## Crystals of three elements: calculated extinction coefficient at 193 nm and reflectance at 589 nm

This table collects LDA results for the extinction coefficient at 193 nm and reflectance at 589 nm of 7 crystals of three elements. I performed the calculations with GPAW. Before these calculations, I relaxed the crystal structures with a different method, r2SCAN.

```
crystal            extinction coefficient at 193 nm  reflectance at 589 nm (%)
Al3Ga5C6 (Pm)                                  2.40                      31.85
CdSnP2 (P-4m2)                                 2.48                      32.98
CdPbP2 (P-4m2)                                 2.29                      34.39
AlCuS2 (I-42d)                                 2.03                      25.23
NbCo2Ag (Pm-3m)                                1.94                      61.47
CuInS2 (P-4m2)                                 1.73                      26.54
NbCo2Ag (Heusler)                              1.65                      53.80
```

Within this table, the extinction coefficient at 193 nm and the reflectance at 589 nm appear to be unrelated. I find the highest extinction coefficient at 193 nm for CdSnP2 and the lowest for NbCo2Ag (Heusler), at 2.48 and 1.65 respectively.